The table lists the effective hole mass, minimum optical phonon frequency, volume per atom and minimum direct gap of 12 crystals that contain selenium, calculated with PBE in VASP.

| crystal | structure | hole mass (mₑ) | min. optical phonon at Γ (cm⁻¹) | volume per atom (Å³) | minimum direct gap (eV) |
|---|---|---|---|---|---|
| Ca2GaCuSe4 | I-42m | 3.84 | 50.56 | 28.8 | 0.91 |
| CaZnSe2 | P3m1 | 0.67 | 42.26 | 29.5 | 1.32 |
| Y2SeO2 | P-3m1 | 0.66 | 133.37 | 17.5 | 2.47 |
| Ag4SeS | Amm2 | 0.40 | 31.20 | 23.7 | 0.72 |
| MgZn2CdSe4 | P-42m | 0.28 | 55.19 | 25.9 | 1.23 |
| MgPbTeSe | R3m | 0.27 | 57.52 | 28.2 | 0.94 |
| Mg2Hg2SeS3 | P3m1 | 0.24 | 23.82 | 25.9 | 0.53 |
| BeCd2TeSe2 | P3m1 | 0.23 | 30.91 | 27.4 | 0.92 |
| MgSnTeSe | P3m1 | 0.22 | 50.09 | 34.6 | 0.53 |
| ZnCdTeSe | P3m1 | 0.18 | 38.38 | 29.7 | 0.62 |
| MgCd2HgSe4 | Amm2 | 0.13 | 24.74 | 29.3 | 0.32 |
| Cd5TeSe4 | I-4m2 | 0.13 | 29.44 | 31.0 | 0.37 |

At the ends of the range of the minimum optical phonon frequency stand Y2SeO2 (133.37 cm⁻¹) and Mg2Hg2SeS3 (23.82 cm⁻¹). Crystals with a larger minimum direct gap tend to have a higher minimum optical phonon frequency as well, though not without exceptions. One departure from this is found for BeCd2TeSe2 compared with MgSnTeSe. The minimum direct gap is larger for BeCd2TeSe2 (0.92 eV against 0.53 eV), but the minimum optical phonon frequency is lower (30.91 cm⁻¹ against 50.09 cm⁻¹).